All values in the table were calculated with MACE-MPA-0 in MACE and give the elastic constant C33, density, Poisson's ratio and elastic constant C12 of 13 crystals of space group P6/mmm.

| crystal | C33 (GPa) | density (g/cm³) | Poisson's ratio | C12 (GPa) |
|---|---|---|---|---|
| MgGa6Ir6 | 298.41 | 12.63 | 0.417 | 142.5 |
| YIr5 | 460.77 | 16.54 | 0.342 | 193.6 |
| Cu2Mo | 385.75 | 9.49 | 0.337 | 126.3 |
| ScRh5 | 336.97 | 9.31 | 0.336 | 128.6 |
| CdCo6Ge6 | 351.65 | 8.58 | 0.336 | 116.2 |
| In2Ni3Au | 193.68 | 9.69 | 0.330 | 89.6 |
| HfCo3P2 | 423.78 | 9.76 | 0.304 | 160.2 |
| LaNi3B2 | 317.95 | 7.74 | 0.296 | 86.3 |
| In2Ni3Sn | 202.20 | 8.30 | 0.292 | 86.0 |
| MgCo6Si6 | 435.41 | 5.84 | 0.282 | 112.5 |
| BaLi5 | 19.54 | 1.66 | 0.248 | 7.3 |
| ZrFe6Si6 | 370.62 | 6.21 | 0.247 | 116.3 |
| NdMn6Si6 | 350.44 | 6.06 | 0.244 | 91.4 |

In general, the Poisson's ratio is higher for crystals whose density is higher. Against this tendency, HfCo3P2 has a higher density than ScRh5 (9.76 g/cm³ and 9.31 g/cm³) and still a lower Poisson's ratio (0.304 and 0.336). Likewise, ZrFe6Si6 has a higher density than MgCo6Si6 (6.21 g/cm³ vs. 5.84 g/cm³) but a lower Poisson's ratio (0.247 vs. 0.282). Averaged over the 3 crystals that contain silicon, the Poisson's ratio is 0.258. The remaining crystals average 0.324.